Below are calculated values of the net spin moment per atom and density of states near the Fermi level for 6 crystals that contain vanadium, obtained with RPBE in VASP. We took structures that had already been relaxed with PBE.

| crystal | net moment per atom (μB) | DOS within 0.2 eV of the Fermi level (states/eV per atom) |
|---|---|---|
| V3Ga2Fe3C2 (P-4m2) | 0.5 | 0.862 |
| VO2 (P4_2/mnm) | 0.3 | 0.508 |
| Zr2VRu3Si3 (Amm2) | 0.2 | 0.617 |
| VO2 (rutile) | 0.3 | 0.513 |
| Ba2VSbO6 (P4/mmm) | 0.1 | 0.274 |
| SrVO3 (cubic perovskite) | 0.1 | 0.341 |

Across the table, the density of states near the Fermi level ranges from 0.274 states/eV per atom for Ba2VSbO6 to 0.862 states/eV per atom for V3Ga2Fe3C2. As a rule, though not in every case, the crystals with a higher density of states near the Fermi level are also those with a larger net spin moment per atom. A counterexample is Zr2VRu3Si3, whose density of states near the Fermi level (0.617 states/eV per atom) is higher than that of VO2 (P4_2/mnm) (0.508 states/eV per atom) but whose net spin moment per atom (0.2 μB) is smaller than the value for VO2 (P4_2/mnm) (0.3 μB).